The table below lists the change in volume per atom and maximum atomic spin moment of 10 point defects in crystals that contain indium. All values were calculated with PBE in VASP.

```
crystal,crystal structure,defect,change in volume (%),max. spin moment of an atom (μB)
InSb,Cmc2_1,"25% Ti, +3.6% biaxial strain in the (11-20) plane",-2.543,0.847
AlInS3,R32,"Zn-doped, cell of 30 atoms",-1.436,0.079
Zn2InCuSe4,I-42m,"Ni-doped, cell of 32 atoms",-0.178,0.811
InFeO3,R32,"Mn-doped, cell of 40 atoms",-0.171,3.823
In2CdS4,spinel,"P-doped, cell of 28 atoms",0.388,0.231
InAlN2,Pmc2_1,"Cd-doped, +0.8% biaxial strain in the (001) plane, cell of 32 atoms",0.413,0.182
VInB2O6,R-3,"Ti-doped, cell of 40 atoms",0.602,1.994
GaInO3,P6_3/mmc,"Zn-doped, cell of 30 atoms",0.752,0.134
Al5InN6,Cm,"Mg-doped, cell of 36 atoms",1.184,0.106
Al3InO6,R3,16.7% N,2.355,0.520
```

The maximum atomic spin moment and the change in volume per atom do not appear to be related in any clear way for these crystals.